### Density and lattice parameter a of crystals of space group P6_3/mmc that contain selenium

The table holds 7 crystals of space group P6_3/mmc that contain selenium. It lists their density and lattice parameter a. SIESTA 5.4.2 was used to compute these with LDA. The mean atomic mass is a property of the formula. The calculations do not produce it.

```
crystal,density (g/cm³),mean atomic mass (u),a (Å)
LiSe,3.9,43,4.115
NaLiSe2,3.8,47,4.387
SiSe2,5.2,62,3.481
ZnSe,5.5,72,4.219
ZnSe2,6.1,74,3.632
ZrSe2,5.7,83,3.648
NbSe2,6.6,84,3.410
```

The lattice parameter a ranges from 3.410 Å to 4.387 Å. The low end is NbSe2. The high end is NaLiSe2. Crystals with a larger lattice parameter a mostly have a lower density. This is a tendency, not a strict rule. Compare ZrSe2 with SiSe2. The lattice parameter a is larger for ZrSe2, at 3.648 Å against 3.481 Å. The density of ZrSe2, 5.7 g/cm³, is nevertheless higher than that of SiSe2, 5.2 g/cm³.